**Computed Young's modulus, elastic constant C44, volume per atom and maximum zone-centre phonon frequency without LO shift for crystals of space group I4/mmm**

Listed below are 10 crystals of space group I4/mmm together with their Young's modulus, elastic constant C44, volume per atom and maximum zone-centre phonon frequency without LO shift. These values were obtained from PET-MAD-S 1.6 calculations in UPET 0.3.1.

```
crystal   Young's modulus (GPa)  C44 (GPa)  volume per atom (Å³)  max. phonon at Γ, no LO shift (cm⁻¹)
Ti2MoCN2                  309.1      65.16                   9.8                                   582
Li4AgBr5                   41.4      16.09                  21.6                                   294
Li4AgI5                    37.8      15.93                  27.3                                   244
ZrNb2CN2                  326.5      99.89                  11.5                                   617
Hf6Ta                      90.2      66.88                  21.8                                   153
Ba3PtO4                    79.6       6.61                  18.1                                   626
Ti3Pd2                    131.6      80.38                  16.0                                   275
YSc2AlN4                  335.4     141.59                  11.6                                   549
Li4AgCl5                   44.5      17.01                  18.3                                   354
Y2InN3                    263.4     110.00                  14.1                                   569
```

The highest Young's modulus in the table belongs to YSc2AlN4 (335.4 GPa). The lowest belongs to Li4AgI5 (37.8 GPa). The volume per atom tends to decrease as the Young's modulus increases. Crystals whose Young's modulus is higher mostly show a smaller volume per atom.

One exception is Hf6Ta, compared with Li4AgCl5. Although the Young's modulus of Hf6Ta is higher (90.2 GPa against 44.5 GPa), its volume per atom (21.8 Å³) is larger than that of Li4AgCl5 (18.3 Å³). Averaged over the 4 crystals that contain nitrogen, the Young's modulus is 308.6 GPa. For the others, the average is 70.8 GPa. Where only one element changes, moving down a group of the periodic table, the Young's modulus falls at each step: Li4AgCl5 44.5 GPa, Li4AgBr5 41.4 GPa, Li4AgI5 37.8 GPa.